The longitudinal speed of sound, Poisson's ratio, elastic constant C44 and Debye temperature of crystals that contain lithium

Below are 6 crystals that contain lithium with their longitudinal speed of sound, Poisson's ratio, elastic constant C44 and Debye temperature, each calculated with AM05 using Quantum ESPRESSO 7.5.

| crystal | structure | longitudinal speed of sound (km/s) | Poisson's ratio | C44 (GPa) | elastic Debye temperature (K) |
|---|---|---|---|---|---|
| CaLiP | P-62m | 6.9 | 0.18 | 50.5 | 532.74 |
| LiScRhSb | F-43m | 5.3 | 0.27 | 87.0 | 389.61 |
| Li2AlPd | F-43m | 5.2 | 0.30 | 54.1 | 380.75 |
| LiYRhSb | F-43m | 4.9 | 0.27 | 69.5 | 349.21 |
| Li2AlPt | F-43m | 4.5 | 0.30 | 66.1 | 331.36 |
| LiPt | CsCl type | 3.8 | 0.30 | 76.7 | 291.43 |

The order of the crystals by longitudinal speed of sound is the same as their order by Debye temperature, with no exceptions. Of all the crystals listed, CaLiP has the highest Debye temperature (532.74 K) and LiPt the lowest (291.43 K).